## Drude plasma energy and mean nearest-neighbour distance in a set of crystals of space group R-3m

This table covers 11 crystals of space group R-3m. For each crystal it gives the Drude plasma energy and mean nearest-neighbour distance. The values come from calculations with PBEsol, run in VASP.

| crystal | Drude plasma energy (eV) | mean nearest-neighbour distance (Å) |
|---|---|---|
| Sc2GeS | 3.0 | 2.6441 |
| TiNiSi4 | 3.2 | 2.3528 |
| Sc | 3.4 | 3.1700 |
| V2GaC | 4.1 | 2.1743 |
| HfNbSi2 | 4.1 | 2.5785 |
| LaHfN2 | 5.4 | 2.3328 |
| ZnBe | 5.5 | 2.3759 |
| CoCu3 | 6.6 | 2.4888 |
| HfTiN2 | 7.3 | 2.1688 |
| Ga2SbP | 7.9 | 2.6226 |
| IrRu3 | 9.7 | 2.6575 |

Knowing the mean nearest-neighbour distance of a crystal here says little about its Drude plasma energy. No crystal in the table has a Drude plasma energy above that of IrRu3, which is 9.7 eV. None has a Drude plasma energy below that of Sc2GeS, which is 3.0 eV.